## Films that contain magnesium, surface energy, electron affinity and band gap

The table lists the surface energy, electron affinity and band gap of 7 films that contain magnesium, calculated with r2SCAN in the unnamed code.

```
crystal           crystal structure    film  surface energy (J/m²)  electron affinity (eV)  band gap (eV)
MgH2(001)                    rutile   4.5 Å                    0.9                    1.55            3.7
MgTiO3(0001)                    R-3  18.7 Å                    2.1                    1.62            2.9
Mg2CdSe3(010)                    Cc  12.7 Å                    0.5                    3.74            2.7
MgZnO2(11-20)                   R3m   4.8 Å                    1.4                    3.16            2.5
MgZnHgTe3(11-20)               P3m1   9.0 Å                    0.2                    3.76            1.8
MgZn2N2(10-11)                P-3m1   7.7 Å                    1.1                    3.32            0.7
Mg2TaN3(010)                   C2/m  13.9 Å                    3.3                    4.09            0.6
```

The largest band gap belongs to MgH2(001) (3.7 eV), the smallest band gap to Mg2TaN3(010) (0.6 eV). Crystals with a larger band gap mostly have a smaller electron affinity. Mg2CdSe3(010) and MgZnO2(11-20) run against this tendency. Mg2CdSe3(010) has the larger band gap, 2.7 eV against 2.5 eV, but its electron affinity, 3.74 eV, is larger than the 3.16 eV of MgZnO2(11-20).